This table lists the density and lattice parameter a of 7 crystals of space group P2_13 that contain oxygen, as calculated with SevenNet-l3i5 in SevenNet. The column for mean atomic mass is derived from the formula alone.

| crystal | density (g/cm³) | a (Å) | mean atomic mass (u) |
|---|---|---|---|
| GeSeO | 6.1 | 5.659 | 56 |
| ZrSO | 4.8 | 5.768 | 46 |
| ZrSeO | 6.0 | 5.894 | 62 |
| SnSeO | 6.8 | 5.946 | 71 |
| NaClO3 | 2.4 | 6.686 | 21 |
| NaIO3 | 4.0 | 6.899 | 40 |
| SiO2 | 2.1 | 7.235 | 20 |

Density and lattice parameter a tend to move in opposite directions here: a larger lattice parameter a mostly comes with a lower density. Compared with ZrSO, SnSeO has the larger lattice parameter a (5.946 Å against 5.768 Å), yet its density, at 6.8 g/cm³ against 4.8 g/cm³, is higher. The 3 crystals that contain selenium have a mean lattice parameter a of 5.833 Å, the others one of 6.647 Å.